Calculated maximum gap near the Fermi level and distance to the site's neighbours: zinc-doped crystals

What the table holds is the maximum gap near the Fermi level and distance to the site's neighbours of 9 zinc-doped crystals, and every value comes from a PBEsol calculation run in the unnamed code.

```
crystal	crystal structure	defect	max. gap near the Fermi level (eV)	mean distance to neighbours (Å)
YAl3B4O12	R32	Zn-doped, cell of 40 atoms	5.1	2.0306
GaAlN2	Cm	Zn-doped, cell of 36 atoms	2.7	1.9937
MgI2	–	Zn-doped, sheet, cell of 36 atoms	2.8	2.8390
MgGa2GeN4	I-4	Zn-doped, cell of 40 atoms	1.8	1.9972
K2Ag2SiGeO6	C2	Zn-doped, cell of 36 atoms	1.1	1.8599
MgF2	P4_2/mnm	Zn-doped, cell of 24 atoms	5.8	2.0319
LiNbO3	R3c	Zn-doped, cell of 40 atoms	3.0	2.1521
Cd2TeSe	P3m1	Zn-doped, cell of 32 atoms	0.2	2.5859
AlIn3Se4	–	Zn-doped, sheet, cell of 24 atoms	1.6	2.5080
```

Sorting these crystals by distance to the site's neighbours tells us nothing clear about their maximum gap near the Fermi level. If we take just the 3 crystals that contain oxygen, their distance to the site's neighbours averages 2.0142 Å, against 2.3260 Å for the other crystals.